Values of effective electron mass, effective hole mass and formation energy for crystals of space group Amm2

This table lists the effective electron mass, effective hole mass and formation energy of 7 crystals of space group Amm2, calculated with r2SCAN+rVV10 in VASP 6.6.1. The mean atomic mass isn't a calculated result. It follows directly from the formula.

| crystal | electron mass (mₑ) | mean atomic mass (u) | hole mass (mₑ) | formation energy (eV/atom) |
|---|---|---|---|---|
| NaLiTa2O6 | 0.5 | 48.78 | 1.61 | -2.909 |
| CrWO6 | 0.6 | 41.48 | 1.48 | -1.868 |
| CrMoO6 | 0.9 | 30.49 | 1.47 | -1.780 |
| GaB2PN2 | 0.4 | 25.06 | 0.72 | -0.336 |
| Al2B4P3N3 | 0.6 | 19.35 | 0.62 | -0.398 |
| GaB5P3N3 | 0.2 | 21.56 | 0.23 | -0.152 |
| InB5P3N3 | 0.2 | 25.32 | 0.19 | 0.051 |

In most cases, the crystals with a higher formation energy show a smaller effective electron mass. Not every pair fits. The formation energy of CrMoO6 is higher than that of NaLiTa2O6 (-1.780 eV/atom against -2.909 eV/atom), and still the effective electron mass of CrMoO6 is larger (0.9 mₑ against 0.5 mₑ). The mean effective electron mass is 0.3 mₑ across the 4 crystals that contain boron, compared with 0.7 mₑ across the others.